This section turns to 11 crystals of space group P-43m that contain tellurium, whose density and lattice parameter a were computed with PET-OMat-S as implemented in UPET and are listed in the table that follows. The mean atomic mass requires no calculation, since it is fixed by the chemical formula alone.

| crystal | density (g/cm³) | mean atomic mass (u) | a (Å) |
|---|---|---|---|
| Cd3HgTe4 | 6.0 | 131.0 | 6.636 |
| RbK3Na4Te4 | 2.7 | 67.1 | 7.900 |
| Mg3ZnTe4 | 4.0 | 81.1 | 6.436 |
| Mg3CdTe4 | 4.1 | 87.0 | 6.542 |
| Cd4Te3Se | 5.5 | 113.9 | 6.523 |
| MgZn3Te4 | 4.9 | 91.4 | 6.269 |
| Be4TeSe3 | 4.5 | 50.1 | 5.305 |
| SrLi3AlTe4 | 3.7 | 71.8 | 6.595 |
| CdHg3Te4 | 6.9 | 153.1 | 6.658 |
| ZnHg3Te4 | 7.0 | 147.2 | 6.540 |
| Pr3BePTe4 | 5.3 | 108.1 | 6.723 |

Of all the crystals listed, RbK3Na4Te4 shows the largest lattice parameter a (7.900 Å), while the smallest lattice parameter a belongs to Be4TeSe3 (5.305 Å). For the crystals considered here, knowing the mean atomic mass says little about the lattice parameter a, as no consistent relation between them can be seen.